**Maximum atomic spin moment and density of states near the Fermi level of point defects in crystals that contain iron**

The table below lists the maximum atomic spin moment and density of states near the Fermi level of 7 point defects in crystals that contain iron, all calculated with WC in FLEUR MaX-R8.1. The crystal structures used here had previously been relaxed with PBEsol.

| crystal | crystal structure | defect | max. spin moment of an atom (μB) | DOS within 0.4 eV of the Fermi level (states/eV per atom) |
|---|---|---|---|---|
| Fe3Co2Ni | P4/mmm | 16.7% Pt | 2.9 | 0.942 |
| FeNi5Pt2 | P4/mmm | 5% Pd | 2.9 | 1.244 |
| Al2FeIr | Heusler | 25% Zn | 0.8 | 0.787 |
| HfFe2 | cubic Laves | 25% Zr | 1.7 | 0.921 |
| Fe2NiPd | P4/mmm | 25% Co | 2.7 | 0.851 |
| FeCoB | Ima2 | 25% C | 1.9 | 0.862 |
| Fe3Co2Ni7 | Pmmm | 14.3% Au | 2.8 | 0.888 |

A mean maximum atomic spin moment of 2.8 μB is found for the 4 crystals that contain nickel, against 1.5 μB for all other entries. A higher density of states near the Fermi level usually goes with a larger maximum atomic spin moment in this table. HfFe2 with 25% Zr and Fe2NiPd with 25% Co run counter to this tendency. HfFe2 with 25% Zr has the higher density of states near the Fermi level of the two, 0.921 states/eV per atom against 0.851 states/eV per atom, but a smaller maximum atomic spin moment, 1.7 μB against 2.7 μB.